Calculated work function, density of states near the Fermi level and net spin moment per atom for films that contain strontium

This table contains calculated values of work function, density of states near the Fermi level and net spin moment per atom for 7 films that contain strontium. The calculations used r2SCAN and were carried out in the unnamed plane-wave code. Structures used in these calculations had been relaxed with PBEsol.

| crystal | crystal structure | film | work function (eV) | DOS within 0.2 eV of the Fermi level (states/eV per atom) | net moment per atom (μB) |
|---|---|---|---|---|---|
| Sr2VO4(001) | – | 13 Å, Sr at the surface | 2.023 | 0.33 | 0.141 |
| SrVPbO4(001) | – | 13 Å, Pb at the surface | 3.002 | 0.36 | 0.143 |
| SrCaVO4(001) | – | 13 Å, Ca at the surface | 2.769 | 0.41 | 0.140 |
| Sr2HfRuO6(100) | I4/m | 11.2 Å | 4.282 | 0.15 | 0.200 |
| BaSrVO4(001) | – | 13 Å, Ba at the surface | 1.238 | 0.28 | 0.142 |
| Sr2FeClO3(100) | P4/nmm | 9.7 Å | 3.062 | 0.12 | 0.671 |
| Sr3Fe2O5(010) | Immm | 5.7 Å | 2.274 | 0.13 | 0.734 |

In general, where the net spin moment per atom is larger, the density of states near the Fermi level is lower. Compare SrVPbO4(001) (net spin moment per atom 0.143 μB, density of states near the Fermi level 0.36 states/eV per atom) with Sr2VO4(001) (net spin moment per atom 0.141 μB, density of states near the Fermi level 0.33 states/eV per atom). Here the crystal with the larger net spin moment per atom has the higher density of states near the Fermi level. SrCaVO4(001) and BaSrVO4(001) have nearly the same net spin moment per atom (0.140 μB and 0.142 μB) but clearly different densities of states near the Fermi level (0.41 states/eV per atom and 0.28 states/eV per atom).